## Maximum zone-centre phonon frequency without LO shift, formation energy and elastic constant C12 of crystals of space group P3m1 that contain phosphorus from calculation

Below are 21 crystals of space group P3m1 that contain phosphorus. For each one, UPET calculations at the PET-OMAD-S level give the maximum zone-centre phonon frequency without LO shift, formation energy and elastic constant C12 shown.

```
crystal	max. phonon at Γ, no LO shift (cm⁻¹)	formation energy (eV/atom)	C12 (GPa)
Al2In6AsP7	423.0	-0.2664	47
Al5InP3N3	672.2	-0.5269	69
In2AuP3	313.6	-0.0032	60
Al3BAs2P2	677.9	-0.2732	56
GaIn2P3	350.1	-0.2401	45
AlIn5As3P3	353.4	-0.2295	42
GaBPN	857.2	-0.4804	87
Ga3SbPN	543.0	-0.0288	66
Al2Ga4As3P3	427.2	-0.3833	52
Ga6SbAs2P3	355.7	-0.2874	47
Mg2ZnAsP	339.4	-0.4958	52
Cd2PI	316.9	-0.2446	38
In3SbP2	310.2	-0.1143	38
Al6PN5	813.5	-1.1900	101
AlIn2AsP2	413.8	-0.2832	45
Al6AsP5	465.2	-0.5415	53
Al2GaAs2P	416.6	-0.4295	46
Al3SbAsP	412.6	-0.3229	42
In6AsPN4	533.3	0.0786	74
In6PN5	557.4	0.0326	91
GaIn2SbP2	333.4	-0.1083	41
```

As the maximum zone-centre phonon frequency without LO shift rises, the elastic constant C12 tends to rise too. AlIn2AsP2 does not fit this tendency: its maximum zone-centre phonon frequency without LO shift is higher than that of In2AuP3 (413.8 cm⁻¹ against 313.6 cm⁻¹), yet its elastic constant C12 is lower, 45 GPa against 60 GPa. Al3BAs2P2 and In6AsPN4 also break the trend: Al3BAs2P2 has the higher maximum zone-centre phonon frequency without LO shift (677.9 cm⁻¹ against 533.3 cm⁻¹), yet its elastic constant C12 is lower (56 GPa against 74 GPa).